For 15 crystals of space group R3m that contain sulfur, the lattice parameter a and formation energy come from calculations with optB88-vdW in CP2K. The table collects them.

```
crystal    a (Å)  formation energy (eV/atom)
PtTeS       3.78                       -0.04
GeBiSbS4    3.62                       -0.13
PdPtTeS     3.87                       -0.24
Ge2BiSbS5   3.94                       -0.39
MoTeS       3.42                       -0.58
GaInSeS     3.86                       -0.61
ZnSiS3      3.50                       -0.62
ZnPbS2      3.97                       -0.66
Cd3PbS4     4.24                       -0.71
ReMoS4      3.25                       -0.76
MgPbS2      4.11                       -1.03
TaSeS       3.41                       -1.08
TaS2        3.34                       -1.31
ZrSeS       3.65                       -1.45
Sc2GeS4     3.69                       -1.65
```

Across these crystals, the lattice parameter a says little about the formation energy. GeBiSbS4 and ZrSeS are close in lattice parameter a, at 3.62 Å and 3.65 Å. In formation energy they are far apart, at -0.13 eV/atom and -1.45 eV/atom.